## Formation energy and lattice parameter a of crystals with the rock-salt structure from calculation

Calculations with SevenNet-l3i5+D3(BJ) in SevenNet 0.13.0 supply the formation energy and lattice parameter a of the 9 crystals with the rock-salt structure gathered in the following table. The mean atomic mass is given by the chemical formula alone and was not calculated.

```json
[
  {"crystal": "MgO", "mean atomic mass (u)": 20, "formation energy (eV/atom)": -2.8398, "a (Å)": 4.2044},
  {"crystal": "KF", "mean atomic mass (u)": 29, "formation energy (eV/atom)": -2.8750, "a (Å)": 5.3445},
  {"crystal": "ZnO", "mean atomic mass (u)": 41, "formation energy (eV/atom)": -1.3542, "a (Å)": 4.3029},
  {"crystal": "SrSe", "mean atomic mass (u)": 83, "formation energy (eV/atom)": -2.1179, "a (Å)": 6.2192},
  {"crystal": "BaO", "mean atomic mass (u)": 77, "formation energy (eV/atom)": -2.6292, "a (Å)": 5.5687},
  {"crystal": "CdS", "mean atomic mass (u)": 72, "formation energy (eV/atom)": -0.6347, "a (Å)": 5.4313},
  {"crystal": "SrTe", "mean atomic mass (u)": 108, "formation energy (eV/atom)": -1.7746, "a (Å)": 6.6196},
  {"crystal": "SrO", "mean atomic mass (u)": 52, "formation energy (eV/atom)": -2.8668, "a (Å)": 5.1595},
  {"crystal": "SrS", "mean atomic mass (u)": 60, "formation energy (eV/atom)": -2.3109, "a (Å)": 5.9894}
]
```

- Where the lattice parameter a is larger, the mean atomic mass is usually higher too.
- An exception appears with KF and ZnO. Although KF has the larger lattice parameter a (5.3445 Å against 4.3029 Å), its mean atomic mass of 29 u is lower than the 41 u of ZnO.
- Of the crystals listed, SrTe has the largest lattice parameter a, 6.6196 Å, and MgO the smallest, 4.2044 Å.